### Table of density of states near the Fermi level and work function for films that contain platinum

I calculated the density of states near the Fermi level and work function of 10 films that contain platinum with HSE06, using the unnamed code, and the table lists the results. The structures used here had been relaxed beforehand with r2SCAN, not with the method of the calculations themselves.

```
crystal            crystal structure    film  DOS within 0.2 eV of the Fermi level (states/eV per atom)  work function (eV)
Pt3Rh(111)                Cu3Au type   6.7 Å                                                      1.289                 5.8
Pt3O4(111)                     Pm-3n   8.1 Å                                                      0.552                 5.9
PtSi(110)                       Pnma   6.1 Å                                                      0.297                 5.0
ThPt2B2C(100)                 I4/mmm   3.8 Å                                                      0.347                 4.4
Pd2Pt7(0001)                   P-31m   6.8 Å                                                      1.031                 6.0
PtAs(10-10)                NiAs type   6.7 Å                                                      0.538                 5.1
Pt4B(0001)                      R-3m  21.0 Å                                                      0.507                 5.6
Ni2PtRu3(100)                   Pmma   7.4 Å                                                      0.851                 5.0
Al6NiCuPt2(11-20)               P3m1   6.2 Å                                                      0.335                 4.7
BaPtSi3(100)                    I4mm   6.6 Å                                                      0.435                 3.7
```

Where one crystal has a higher density of states near the Fermi level than another, its work function is usually larger too. The tendency does not hold for BaPtSi3(100) and PtSi(110): with 0.435 states/eV per atom the density of states near the Fermi level of BaPtSi3(100) is higher than the 0.297 states/eV per atom of PtSi(110), while the work function of BaPtSi3(100), 3.7 eV, is smaller than that of PtSi(110), 5.0 eV. The highest density of states near the Fermi level in the table belongs to Pt3Rh(111) (1.289 states/eV per atom), the lowest to PtSi(110) (0.297 states/eV per atom).